# Crystals of space group Cm that contain nitrogen and their effective hole mass, minimum direct gap and effective electron mass

Below you will find 8 crystals of space group Cm that contain nitrogen. Their effective hole mass, minimum direct gap and effective electron mass were computed with PBE in CP2K 2026.2. The geometries come from an earlier relaxation with PBEsol. We list the mean atomic mass for reference. It is obtained from the formula alone.

| crystal | hole mass (mₑ) | minimum direct gap (eV) | electron mass (mₑ) | mean atomic mass (u) |
|---|---|---|---|---|
| Sc5AlN6 | 0.4 | 1.6 | 0.43 | 27.98 |
| YSc3Ga2N6 | 0.9 | 2.0 | 0.30 | 37.27 |
| Sc3Al2GaN6 | 1.5 | 2.9 | 1.12 | 28.55 |
| YScIn2N4 | 0.6 | 1.3 | 0.16 | 52.44 |
| YGa5N6 | 1.4 | 1.8 | 0.18 | 43.46 |
| AlGaB2N4 | 0.7 | 4.0 | 0.73 | 21.79 |
| Al5Ga3N8 | 0.7 | 3.4 | 0.29 | 28.51 |
| InBN2 | 0.4 | 0.9 | 0.21 | 38.41 |

The effective electron mass ranges from 0.16 mₑ for YScIn2N4 up to 1.12 mₑ for Sc3Al2GaN6. On the whole, a higher mean atomic mass goes with a smaller effective electron mass in this table. Expect some exceptions. Not every pair follows this. For Sc3Al2GaN6 the mean atomic mass is 28.55 u and the effective electron mass is 1.12 mₑ. For Sc5AlN6 they are 27.98 u and 0.43 mₑ. So the higher mean atomic mass here comes with the larger effective electron mass. Sc3Al2GaN6 and Al5Ga3N8 have nearly the same mean atomic mass (28.55 u and 28.51 u), but their effective electron mass differs clearly: 1.12 mₑ against 0.29 mₑ.